### Density of states at the Fermi level, mean nearest-neighbour distance and formation energy of crystals of two elements

Using the unnamed code with PBE, density of states at the Fermi level, mean nearest-neighbour distance and formation energy were calculated for 10 crystals of two elements. The table gives the results.

```
crystal  structure  DOS at the Fermi level (states/eV per atom)  mean nearest-neighbour distance (Å)  formation energy (eV/atom)
Cd4Pd3        C2/m                                        0.358                                 2.75                       -0.22
GeC             Cm                                        0.122                                 1.82                        0.71
CrSn2       P6_422                                        0.826                                 3.02                        0.37
Nb2S5         P2/m                                        0.729                                 2.34                       -0.61
GeSn3         P3m1                                        0.090                                 2.75                        0.05
TiNb          Pmmn                                        1.031                                 2.75                        0.10
NiSi          Pnma                                        0.286                                 2.29                       -0.51
RhSn     NiAs type                                        0.361                                 2.70                       -0.45
NiSi2       I4/mmm                                        0.565                                 2.33                        0.02
CoB           Cmcm                                        0.347                                 1.96                       -0.38
```

The formation energy ranges from -0.61 eV/atom for Nb2S5 to 0.71 eV/atom for GeC. No clear relation between formation energy and mean nearest-neighbour distance shows up in this table.